# Worked example: lattice parameter c and volume per atom of crystals of space group R3c that contain oxygen

Using SevenNet with SevenNet-l3i5, lattice parameter c and volume per atom were computed for 7 crystals of space group R3c that contain oxygen, and these values make up the table below.

| crystal | c (Å) | volume per atom (Å³) |
|---|---|---|
| HfMnO3 | 14.444 | 12.34 |
| TiFeO3 | 13.977 | 10.87 |
| TiVO3 | 14.178 | 10.82 |
| VMnO3 | 13.697 | 10.80 |
| VFeO3 | 13.572 | 10.47 |
| TiNiO3 | 13.939 | 10.39 |
| CoNiO3 | 13.185 | 9.20 |

Next, set lattice parameter c against volume per atom. On the whole, the crystals with a larger lattice parameter c are those with a larger volume per atom. Compare TiVO3 with TiFeO3. With 14.178 Å against 13.977 Å, TiVO3 has the larger lattice parameter c, and still its volume per atom is smaller: 10.82 Å³ against 10.87 Å³. Of all entries, HfMnO3 shows the largest lattice parameter c (14.444 Å), while CoNiO3 shows the smallest (13.185 Å).